Here we look at 11 crystals that contain oxygen. The table shows their density and volume per atom. We calculated these values with PET-OMat-S, using UPET. One column is different from the others. The mean atomic mass comes from the formula, not from the calculations.

| crystal | structure | density (g/cm³) | volume per atom (Å³) | mean atomic mass (u) |
|---|---|---|---|---|
| KBO2 | Fd-3m | 3.267 | 10.408 | 20 |
| MgZnO2 | Cm | 4.104 | 12.308 | 30 |
| ZrNbGe2O6 | Pmm2 | 4.960 | 14.242 | 43 |
| NbFeO4 | Cmmm | 5.065 | 11.624 | 35 |
| ScAgO2 | R-3m | 5.421 | 14.154 | 46 |
| Cr2NiO3 | P-3m1 | 5.593 | 10.426 | 35 |
| SrCaHfTiO6 | F-43m | 5.766 | 12.961 | 45 |
| Sr2MnHgO4 | P4/mmm | 5.798 | 17.713 | 62 |
| BaLaCo2O6 | P4/mmm | 6.753 | 12.051 | 49 |
| Ba2ZnWO6 | Fm-3m | 7.317 | 14.067 | 62 |
| TaHO3 | R-3c | 8.377 | 9.116 | 46 |

- Now compare the mean atomic mass with the density. Crystals with a higher mean atomic mass mostly have a higher density as well. This is a tendency, not a strict rule.
- Be careful with this trend. For Sr2MnHgO4, the mean atomic mass is 62 u and the density is 5.798 g/cm³. For TaHO3, the mean atomic mass is 46 u and the density is 8.377 g/cm³. Here the higher mean atomic mass comes with a density that is lower.
- Density depends on two things. One is the mean atomic mass. The other is the volume per atom. The atoms of Sr2MnHgO4 are heavier than those of TaHO3. But they also take up more room, 17.713 Å³ against 9.116 Å³. That larger volume is why Sr2MnHgO4 is the less dense crystal.
- Which crystal has the highest density? The answer is TaHO3, with 8.377 g/cm³. The lowest density is found for KBO2, with 3.267 g/cm³.